Calculated surface energy, mean nearest-neighbour distance and ionisation energy of films that contain tin

What follows is a table of surface energy, mean nearest-neighbour distance and ionisation energy for 10 films that contain tin, computed with VASP at the PBEsol level.

```
crystal         crystal structure    film  surface energy (J/m²)  mean nearest-neighbour distance (Å)  ionisation energy (eV)
Cs2SnBr6(111)               Fm-3m   6.2 Å                  0.065                                2.857                    6.30
LiSnSb(100)                Cmc2_1   8.5 Å                  0.406                                2.846                    4.34
MgSnAs2(11-20)                R3m   4.3 Å                  0.463                                2.532                    5.42
Ca2ZrSnS6(010)             P2_1/c  14.0 Å                  0.577                                2.528                    6.08
ZnSi2SnO6(001)               C2/c  10.2 Å                  0.581                                1.697                    6.18
Ag3SnP7(010)               P2_1/m  16.5 Å                  0.976                                2.281                    5.11
In2SiSnO7(010)                 Cm   8.9 Å                  1.034                                1.840                    7.05
GeSnO4(010)                  Cmmm  13.1 Å                  1.112                                1.933                    7.47
SnO2(100)                  rutile   9.5 Å                  1.291                                2.039                    8.07
Si3SnC4(11-20)               P3m1   8.0 Å                  2.214                                1.868                    5.02
```

Among the crystals listed, the largest mean nearest-neighbour distance belongs to Cs2SnBr6(111) (2.857 Å) and the smallest mean nearest-neighbour distance to ZnSi2SnO6(001) (1.697 Å). As a rule, though not without exceptions, the crystals whose mean nearest-neighbour distance is larger are those whose surface energy is lower. Set against ZnSi2SnO6(001), SnO2(100) breaks the pattern: with 2.039 Å its mean nearest-neighbour distance is larger than the 1.697 Å of ZnSi2SnO6(001), but with 1.291 J/m² its surface energy is higher than the 0.581 J/m² of ZnSi2SnO6(001).